The table lists electron affinity, ionisation energy and minimum direct gap for 15 films with (110) faces, calculated with PBE in CP2K 2026.2. All geometries come from a prior relaxation with PBEsol.

\begin{tabular}{lrrrrr}
\hline
crystal & crystal structure & film & electron affinity (eV) & ionisation energy (eV) & minimum direct gap (eV) \\
\hline
LiF(110) & rock salt & 15.6 Å & 0.98 & 7.3 & 6.347 \\
NaSi2N3(110) & Cmc2\_1 & 9.5 Å & 1.30 & 4.5 & 3.361 \\
LaH3(110) & Fm-3m & 5.8 Å & 1.86 & 2.5 & 0.808 \\
ZrHfO4(110) & I4\_1/a & 7.1 Å & 2.25 & 5.9 & 3.679 \\
ZrO2(110) & I4\_1/amd & 7.1 Å & 2.66 & 6.0 & 3.301 \\
Mg3Zn2O5(110) & I4/mmm & 6.4 Å & 2.83 & 5.0 & 2.652 \\
AlN(110) & zinc blende & 7.7 Å & 3.21 & 5.5 & 2.623 \\
YSc4N5(110) & I4/m & 10.2 Å & 3.34 & 3.9 & 0.563 \\
ZnS(110) & zinc blende & 7.6 Å & 3.52 & 6.1 & 2.540 \\
ZrSiO4(110) & F-43m & 11.7 Å & 4.35 & 5.4 & 1.085 \\
InCuSe2(110) & I-42d & 6.1 Å & 4.44 & 5.1 & 0.997 \\
CuBS2(110) & I-42d & 5.3 Å & 4.47 & 5.6 & 1.151 \\
LiAsSe2(110) & C2/m & 16.2 Å & 4.72 & 5.0 & 0.284 \\
HgS(110) & zinc blende & 8.3 Å & 4.77 & 5.5 & 0.771 \\
GeSnO4(110) & I4\_1md & 6.9 Å & 6.33 & 8.1 & 1.723 \\
\hline
\end{tabular}

The minimum direct gap ranges from 0.284 eV for LiAsSe2(110) to 6.347 eV for LiF(110). Crystals with a larger minimum direct gap mostly have a smaller electron affinity. Compare GeSnO4(110) with YSc4N5(110): minimum direct gap 1.723 eV and 0.563 eV, electron affinity 6.33 eV and 3.34 eV. Here the larger minimum direct gap comes with the larger electron affinity. The same holds for ZnS(110) and LaH3(110). With 2.540 eV, ZnS(110) has a larger minimum direct gap than LaH3(110) at 0.808 eV, but its electron affinity of 3.52 eV is larger than the value of 1.86 eV found for LaH3(110).